# Mean nearest-neighbour distance and surface energy for a set of films with (10-10) faces

The mean nearest-neighbour distance and surface energy of 10 films with (10-10) faces were computed with PBEsol in Quantum ESPRESSO 7.5. The table collects the results.

| crystal | crystal structure | film | mean nearest-neighbour distance (Å) | surface energy (J/m²) |
|---|---|---|---|---|
| Mn2NiO3(10-10) | P-3m1 | 5.3 Å | 1.9310 | 0.9 |
| RhAgO2(10-10) | P6_3/mmc | 10.6 Å | 2.0253 | 1.1 |
| HfTa2C3(10-10) | P-3m1 | 8.3 Å | 2.0820 | 4.1 |
| WN(10-10) | NiAs type | 4.9 Å | 2.1030 | 1.4 |
| HfN(10-10) | NiAs type | 5.4 Å | 2.1627 | 2.3 |
| NbC(10-10) | NiAs type | 8.0 Å | 2.1682 | 2.8 |
| Co2NiSi6(10-10) | P-3m1 | 6.5 Å | 2.2635 | 2.1 |
| Ru(10-10) | hcp | 11.7 Å | 2.6076 | 3.4 |
| Tc(10-10) | hcp | 9.4 Å | 2.6420 | 2.9 |
| Pb(10-10) | hcp | 14.9 Å | 3.3434 | 0.4 |

At 3.3434 Å, the mean nearest-neighbour distance of Pb(10-10) is the largest in the set. The mean nearest-neighbour distance of Mn2NiO3(10-10) is the smallest, at 1.9310 Å. The surface energy and the mean nearest-neighbour distance show no clear relation in this table.